# Table of maximum atomic spin moments: crystals that contain barium

Calculated with r2SCAN in VASP 6.6.1: maximum atomic spin moments of 14 crystals that contain barium. These calculations used structures already relaxed with PBE+U. The mean atomic mass is not a calculated result. It follows from the formula.

```
crystal,structure,mean atomic mass (u),max. spin moment of an atom (μB)
Ba3Co2O5,Immm,61.0,2.5
Ba6CoRu2O12,Cm,60.8,2.7
Ba3MnNiO6,C2/c,56.5,3.7
Ba3Cr2TeO9,P6_3mc,52.5,2.8
Ba2YNi3O7,Pmmm,50.1,1.5
Ba2CaNi3O6,Fmmm,48.9,1.3
Ba5V3Cr2O15,Cm,47.3,2.7
BaCo3Ru4O12,Im-3,45.5,1.7
BaMn4O6,P-4m2,41.2,3.9
BaMn4Cu3O12,Im-3,37.0,3.5
BaCaCr4O8,Cmc2_1,36.7,2.8
BaCa2Mn2O7,Cmcm,36.6,2.8
BaNa2V2O7,Cmcm,33.1,0.0
BaCa4V5O15,P1,31.7,1.0
```

BaMn4O6 has the largest maximum atomic spin moment in the table, 3.9 μB. BaNa2V2O7 has the smallest, 0.0 μB. Sorting by mean atomic mass does not bring out any clear order in maximum atomic spin moment.